Computed band gaps of crystals that contain sulfur

We ran r2SCAN calculations in Quantum ESPRESSO 7.5 on 8 crystals that contain sulfur, and the table shows the resulting band gaps. Before these calculations, all structures were relaxed with PBEsol. The mean atomic mass is included for reference and is fixed by the formula, not by any calculation.

```json
[
  {"crystal": "BaB2S4 (Cc)", "mean atomic mass (u)": 41.0, "band gap (eV)": 3.01},
  {"crystal": "PtS (P4_2/mmc)", "mean atomic mass (u)": 113.6, "band gap (eV)": 0.84},
  {"crystal": "Zr3TiS8 (Pmm2)", "mean atomic mass (u)": 48.2, "band gap (eV)": 1.16},
  {"crystal": "TiNbS4 (Cmmm)", "mean atomic mass (u)": 44.8, "band gap (eV)": 0.00},
  {"crystal": "SrCd2S3 (Cmmm)", "mean atomic mass (u)": 68.1, "band gap (eV)": 0.00},
  {"crystal": "ZrS2 (P4_2/nmc)", "mean atomic mass (u)": 51.8, "band gap (eV)": 1.13},
  {"crystal": "Li2Mg2CS (P4mm)", "mean atomic mass (u)": 17.8, "band gap (eV)": 1.50},
  {"crystal": "HgS (P6_3mc)", "mean atomic mass (u)": 116.3, "band gap (eV)": 0.00}
]
```

There is a general tendency for the mean atomic mass to be lower in crystals whose band gap is larger, with some exceptions. One exception to this is PtS, which has a larger band gap than TiNbS4 (0.84 eV against 0.00 eV), yet its mean atomic mass of 113.6 u is higher than the 44.8 u of TiNbS4.